## Computed substitution energy and change in volume per atom of cadmium-doped crystals that contain antimony

We calculated substitution energy and change in volume per atom for 18 cadmium-doped crystals that contain antimony. The runs used PBE in VASP 6.6.1. Results are in the table.

| crystal | crystal structure | defect | substitution energy (eV) | change in volume (%) |
|---|---|---|---|---|
| Mn2BiSbO6 | R3 | Cd-doped, cell of 30 atoms | 1.5 | 3.101 |
| Ga3Sb2As | P3m1 | Cd-doped, cell of 24 atoms | 0.7 | 1.147 |
| Al2GaSb3 | P3m1 | Cd-doped, cell of 24 atoms | 0.7 | 1.133 |
| GaAlSb2 | Cm | Cd-doped, −1.5% biaxial strain in the (11-20) plane, cell of 32 atoms | 0.7 | 0.334 |
| AlGa2Sb3 | P3m1 | Cd-doped, cell of 36 atoms | 0.6 | 0.704 |
| AlGaSbAs | Cm | Cd-doped, cell of 32 atoms | 0.6 | 0.840 |
| GaInSbAs | R3m | Cd-doped, cell of 28 atoms | 0.5 | -0.877 |
| GaSb | wurtzite | Cd-doped, cell of 36 atoms | 0.5 | 0.494 |
| AlIn2Sb3 | P3m1 | Cd-doped, cell of 24 atoms | 0.4 | 0.674 |
| AlIn5Sb6 | Cm | Cd-doped, cell of 24 atoms | 0.4 | -0.578 |
| AlGaInSb3 | P3m1 | Cd-doped, +1% biaxial strain in the (0001) plane, cell of 24 atoms | 0.4 | 0.216 |
| Ga2SbAs | P3m1 | Cd-doped, cell of 36 atoms | 0.4 | 0.757 |
| InSb | zinc blende | Cd-doped, cell of 32 atoms | 0.4 | -0.395 |
| GaInSb2 | P-4m2 | Cd-doped, cell of 32 atoms | 0.3 | 0.824 |
| Ag3SbSe3 | R3c | Cd-doped, cell of 28 atoms | 0.1 | 1.410 |
| LaAgPbSb | P4/nmm | Cd-doped, cell of 32 atoms | -0.2 | 0.427 |
| KAg2SbS4 | I-42m | Cd-doped, cell of 32 atoms | -0.2 | 1.285 |
| GaInSbP | R3m | Cd-doped, cell of 28 atoms | -0.3 | 0.132 |

- The change in volume per atom ranges from -0.877 % for Cd-doped GaInSbAs to 3.101 % for Cd-doped Mn2BiSbO6.
- In this table the change in volume per atom and the substitution energy show no clear relation.
- For crystals that contain indium (7 of them), the average change in volume per atom is -0.001 %. For the others it is 1.057 %.

Note on defects: neutral charge, with atoms exchanged with the pure elements.